This table gives the maximum atomic spin moment and gap between filled and empty levels of 9 point defects in crystals that contain nitrogen. The values come from LAK calculations run in VASP 6.6.1. The structures used here come from an earlier relaxation with PBE.

| crystal | crystal structure | defect | max. spin moment of an atom (μB) | gap between filled and empty levels (eV) |
|---|---|---|---|---|
| AlN | zinc blende | Cd-doped, cell of 54 atoms | 0.14 | 0.000 |
| Si3N4 | P31c | N vacancy (site 2 of 4), cell of 27 atoms | 0.12 | 0.000 |
| Al4GaInN6 | P3m1 | N vacancy (site 1 of 6), cell of 35 atoms | 0.10 | 0.000 |
| Si2PbN4 | I-42d | Al-doped, cell of 28 atoms | 0.07 | 0.000 |
| Al2GaN3 | Cmc2_1 | Hg-doped, cell of 24 atoms | 0.25 | 0.000 |
| Si3Ge3N8 | Imm2 | Ge vacancy (4-fold site), cell of 27 atoms | 0.07 | 0.000 |
| AlIn5N6 | P3m1 | In vacancy (site 2 of 5), cell of 35 atoms | 0.58 | 0.103 |
| Ge3N4 | I-43d | Ge vacancy, cell of 27 atoms | 0.59 | 0.954 |
| LiH2N | Fddd | 12.5% Si | 0.26 | 1.689 |

The maximum atomic spin moment mostly rises with the gap between filled and empty levels. Crystals with a larger gap between filled and empty levels usually show a larger maximum atomic spin moment. LiH2N with 12.5% Si and the In vacancy in AlIn5N6 go against this tendency. LiH2N with 12.5% Si has the larger gap between filled and empty levels of the two (1.689 eV against 0.103 eV). Yet its maximum atomic spin moment is smaller (0.26 μB against 0.58 μB). Split the table by whether the crystals contain silicon. The 3 that do have a mean maximum atomic spin moment of 0.09 μB. The others average 0.32 μB.